## The band gaps of crystals that contain aluminium from calculation

Below are the band gaps of 7 crystals that contain aluminium. They were calculated, not measured. The method was RPBE, and the program was PySCF. Each crystal structure was first relaxed with LDA. The present values were calculated afterwards. The column of mean atomic mass was not calculated. It is derived from each formula.

| crystal | mean atomic mass (u) | band gap (eV) |
|---|---|---|
| Al2SbP3 (P3m1) | 44.8 | 0.0 |
| AlIn2As2P (Cm) | 72.9 | 0.9 |
| Al2InP3 (P3m1) | 43.6 | 1.4 |
| Al2GaP3 (P3m1) | 36.1 | 1.7 |
| AlInO3 (R3c) | 38.0 | 2.8 |
| Al2GaInO6 (R3) | 33.5 | 3.5 |
| AlGaO3 (R3c) | 28.9 | 4.3 |

The band gap ranges from 0.0 eV for Al2SbP3 to 4.3 eV for AlGaO3. In most pairs of crystals, the one with the higher mean atomic mass has the smaller band gap. An exception appears with AlIn2As2P and Al2SbP3. With 72.9 u, AlIn2As2P has the higher mean atomic mass, while Al2SbP3 has 44.8 u. The band gap of AlIn2As2P, 0.9 eV, is larger than the 0.0 eV of Al2SbP3.